Crystals of three elements: density of states near the Fermi level, volume per atom and band gap

For 10 crystals of three elements, the density of states near the Fermi level, volume per atom and band gap were calculated with r2SCAN+D3(BJ) in VASP and are given in the table. Mean atomic masses are taken from the chemical formula and are not results of the calculations.

```
crystal	structure	mean atomic mass (u)	DOS within 0.2 eV of the Fermi level (states/eV per atom)	volume per atom (Å³)	band gap (eV)
SiAs2C	Pmn2_1	47.48	0.1	16.92	0.000
NbPtS4	P-3m1	69.37	0.4	19.25	0.000
Zn3SiSe	P3m1	60.64	0.1	19.52	0.000
Ti2PTe2	R-3m	76.38	0.4	21.80	0.000
Ta2PdSe6	C2/m	104.68	0.1	22.18	0.000
Si2Ge5Sn	P3m1	67.25	0.1	23.25	0.000
Cu2SeBr2	Pmmm	73.17	0.8	26.39	0.000
In2PTe	Imma	97.05	0.2	26.83	0.000
Mg2CdBi2	P-3m1	115.80	0.2	28.27	0.000
InAuSb2	P3m1	138.83	0.5	31.12	0.000
```

Where the volume per atom is larger, the mean atomic mass is usually higher too. This does not hold for Si2Ge5Sn and Ti2PTe2. The volume per atom of Si2Ge5Sn is larger, 23.25 Å³ against 21.80 Å³, while its mean atomic mass is lower, 67.25 u against 76.38 u. InAuSb2 has the largest volume per atom of the table, 31.12 Å³, and SiAs2C the smallest, 16.92 Å³. Averaged over the 3 crystals that contain silicon, the volume per atom is 19.90 Å³. Over the other crystals it is 25.12 Å³.